### Computed volume per atom, density of states near the Fermi level and formation energy of crystals of space group Pmm2

For 16 crystals of space group Pmm2 I ran PBEsol calculations in VASP. The table gives the resulting volume per atom, density of states near the Fermi level and formation energy. The mean atomic mass follows from the formula alone.

| crystal | volume per atom (Å³) | mean atomic mass (u) | DOS within 0.2 eV of the Fermi level (states/eV per atom) | formation energy (eV/atom) |
|---|---|---|---|---|
| CoPtW2 | 14.007 | 155.42 | 0.568 | -0.10 |
| In4SbAs2N | 25.813 | 93.11 | 0.171 | 0.05 |
| Mn2CoNi4Pt | 11.334 | 74.83 | 1.185 | -0.10 |
| In2B2Bi3P | 25.707 | 113.65 | 0.392 | 0.40 |
| TaNbCo5Ru | 12.024 | 83.70 | 1.007 | -0.22 |
| Cu3Au3Sn2 | 16.587 | 127.37 | 0.264 | -0.03 |
| La2Al3Pb | 25.666 | 94.33 | 0.430 | -0.45 |
| InCuTeO | 20.387 | 80.49 | 0.308 | -0.43 |
| ZrV2SnH2 | 12.020 | 52.31 | 0.538 | -0.18 |
| MgVPBr | 24.269 | 46.53 | 0.669 | -0.30 |
| Al4Ni2IrRu | 12.579 | 64.83 | 0.438 | -0.75 |
| Fe2CoCu3Pt2 | 12.325 | 93.93 | 0.710 | -0.02 |
| Co3IrMo4 | 13.077 | 94.10 | 0.921 | -0.08 |
| Cd3BiP | 27.190 | 115.44 | 0.243 | 0.11 |
| TiTa | 17.147 | 114.41 | 1.281 | 0.11 |
| GaIn3As2N2 | 19.867 | 74.01 | 0.208 | 0.04 |

- The volume per atom ranges from 11.334 Å³ for Mn2CoNi4Pt to 27.190 Å³ for Cd3BiP.
- Where the volume per atom is larger, the density of states near the Fermi level is mostly lower.
- Compare TiTa and ZrV2SnH2. The volume per atom of TiTa is larger (17.147 Å³ against 12.020 Å³), but its density of states near the Fermi level, 1.281 states/eV per atom, is higher than that of ZrV2SnH2, 0.538 states/eV per atom.
- 3 crystals contain phosphorus. Their volume per atom averages 25.722 Å³, against 16.372 Å³ for the remaining ones.